# Films that contain zirconium: density of states near the Fermi level and work function

Using SIESTA at the PBEsol level, we obtain the density of states near the Fermi level and work function for 10 films that contain zirconium. The table below summarizes them.

\begin{tabular}{lrrrr}
\hline
crystal & crystal structure & film & DOS within 0.2 eV of the Fermi level (states/eV per atom) & work function (eV) \\
\hline
ZrCuSi2(100) & P4/nmm & 7.4 Å & 0.6 & 4.2 \\
ZrTiSi2(010) & P2\_1/m & 3.7 Å & 0.7 & 3.8 \\
ZrTiSiGe(100) & P2\_1/m & 9.7 Å & 0.8 & 3.7 \\
ZrTiNi2(010) & – & 10 Å, Ti at the surface & 1.2 & 3.4 \\
Zr2Ti2NbN5(100) & C2/m & 8.9 Å & 0.5 & 3.2 \\
ZrHfCO(11-20) & R3m & 8.1 Å & 0.5 & 2.9 \\
ZrCrN2(110) & P4/mmm & 6.6 Å & 0.3 & 2.8 \\
Zr4CN3(010) & C2/m & 4.9 Å & 0.5 & 2.7 \\
ZrHfH4(010) & C2/m & 7.0 Å & 0.3 & 2.3 \\
ZrHfTiN3(010) & Imm2 & 8.9 Å & 0.4 & 2.2 \\
\hline
\end{tabular}

For the 5 crystals that contain titanium, the density of states near the Fermi level averages 0.7 states/eV per atom. The remaining crystals average 0.4 states/eV per atom. The table shows a general tendency for the density of states near the Fermi level to rise as the work function rises. Compare ZrCuSi2(100) with ZrTiNi2(010). The work function of ZrCuSi2(100) is larger (4.2 eV against 3.4 eV), while its density of states near the Fermi level is lower (0.6 states/eV per atom against 1.2 states/eV per atom).